# Films that contain iron: calculated density of states near the Fermi level and maximum atomic spin moment

For 8 films that contain iron, the density of states near the Fermi level and maximum atomic spin moment were calculated with PBEsol using GPAW, and the results are collected in the following table. The geometries were taken from an earlier relaxation with PBE.

```
crystal          crystal structure                     film  DOS within 0.2 eV of the Fermi level (states/eV per atom)  max. spin moment of an atom (μB)
KFe2As2(101)                I4/mmm                    3.6 Å                                                       0.65                               2.1
Fe3Pt(111)                       –   9 Å, Fe at the surface                                                       1.22                               2.8
Fe3Co2Pt(100)                 P2/m                    6.3 Å                                                       0.71                               2.9
LiCdFe2As2(100)                  –   8 Å, Cd at the surface                                                       0.69                               2.1
LiFeAs(100)                      –   8 Å, Li at the surface                                                       0.69                               2.0
FeAu4(311)                       –  12 Å, Fe at the surface                                                       0.81                               3.1
FeNi6Pt(111)                     –   8 Å, Fe at the surface                                                       1.41                               3.0
FeB(001)                      Pnma                    4.0 Å                                                       0.41                               2.3
```

Sorting the crystals by maximum atomic spin moment reveals a general tendency for the density of states near the Fermi level to be higher where the maximum atomic spin moment is larger. The trend does not hold for every pair. For FeB(001) the maximum atomic spin moment is 2.3 μB, larger than the 2.0 μB of LiFeAs(100), but the density of states near the Fermi level of FeB(001) is 0.41 states/eV per atom, which is lower than the 0.69 states/eV per atom found for LiFeAs(100). Among all entries, the largest maximum atomic spin moment is found for FeAu4(311) and the smallest maximum atomic spin moment for LiFeAs(100), with values of 3.1 μB and 2.0 μB respectively.